Calculation setup: PET-OMat-S, code UPET 0.3.1. The table gives Debye temperature and elastic constant C44 for 11 crystals that contain strontium. Mean atomic mass is fixed by composition and is listed for reference, not as a result.

| crystal | structure | mean atomic mass (u) | elastic Debye temperature (K) | C44 (GPa) |
|---|---|---|---|---|
| SrLi4Se2I2 | P4/mmm | 58.57 | 196.17 | 8 |
| SrAg2Se2 | P-3m1 | 92.26 | 175.08 | 8 |
| SrCaTe2 | P4/mmm | 95.72 | 220.71 | 16 |
| SrRhAs | P6_3/mmc | 88.48 | 236.36 | 24 |
| Ba3Sr3V2N6 | P-6 | 61.48 | 228.79 | 30 |
| SrTiNi2As2 | R3m | 67.12 | 330.64 | 34 |
| Sr2MgS3 | P-3m1 | 49.29 | 338.32 | 36 |
| SrSnSe2 | R-3m | 91.07 | 239.45 | 36 |
| SrSi2 | P4_332 | 47.93 | 344.69 | 41 |
| Sr2VSbO6 | P4/mmm | 44.39 | 543.93 | 80 |
| Sr2GaSbO6 | Fm-3m | 46.27 | 535.20 | 98 |

As a rule, Debye temperature and elastic constant C44 go up together here: a higher Debye temperature mostly comes with a higher elastic constant C44. The tendency breaks for SrRhAs and Ba3Sr3V2N6. Although the Debye temperature of SrRhAs (236.36 K) is higher than that of Ba3Sr3V2N6 (228.79 K), the elastic constant C44 of SrRhAs (24 GPa) is lower than that of Ba3Sr3V2N6 (30 GPa). Mean elastic constant C44: 17 GPa for the 3 crystals that contain selenium, 45 GPa for the remaining ones.